### Calculated electron affinity, ionisation energy and band gap of films with (11-20) faces

The table gives the electron affinity, ionisation energy and band gap of 14 films with (11-20) faces, all of which I computed at the PBEsol level using GPAW with local orbitals. For the crystal structures, I relied on a prior relaxation performed with PBE.

```
crystal              crystal structure                    film  electron affinity (eV)  ionisation energy (eV)  band gap (eV)
AlGa2As2P(11-20)                  P3m1                   6.0 Å                   4.858                     5.2           0.39
InN(11-20)                    wurtzite                   3.6 Å                   4.346                     5.6           1.23
GeSn3C2(11-20)                    P3m1                   3.8 Å                   4.149                     4.7           0.55
MnCdS2(11-20)                      R3m                   4.1 Å                   4.142                     4.9           0.71
Al5Ga3In2N10(11-20)                  –  8 Å, In at the surface                   4.027                     5.3           1.25
GaAlN2(11-20)                        –  8 Å, Ga at the surface                   3.736                     5.8           2.04
GaInSb2(11-20)                    P3m1                   9.1 Å                   3.724                     4.7           0.97
Al2SbAs(11-20)                    P3m1                   8.4 Å                   3.706                     5.1           1.36
TlBiSe2(11-20)                    R-3m                   8.6 Å                   3.463                     4.6           1.14
MgCd2Te2Se(11-20)                 P3m1                   4.5 Å                   3.423                     5.8           2.33
Al5Ga3B2N10(11-20)                   –   8 Å, B at the surface                   3.266                     5.4           2.11
Pb3TeSeS(11-20)                   P3m1                   4.4 Å                   3.217                     4.8           1.56
SrZn2Sb2(11-20)                  P-3m1                   4.6 Å                   3.103                     4.4           1.28
Sc2Al5Ga3N10(11-20)                  –  8 Å, Sc at the surface                   2.120                     4.4           2.30
```

A larger band gap mostly goes along with a smaller electron affinity in this set. An exception is found for GaAlN2(11-20) and TlBiSe2(11-20): the band gap of GaAlN2(11-20) is larger (2.04 eV against 1.14 eV), yet its electron affinity is larger (3.736 eV against 3.463 eV). MgCd2Te2Se(11-20) is a further exception: its band gap is larger than that of SrZn2Sb2(11-20) (2.33 eV against 1.28 eV), yet its electron affinity is larger than that of SrZn2Sb2(11-20) (3.423 eV against 3.103 eV). Of all entries, AlGa2As2P(11-20) has the largest electron affinity (4.858 eV) and Sc2Al5Ga3N10(11-20) the smallest (2.120 eV).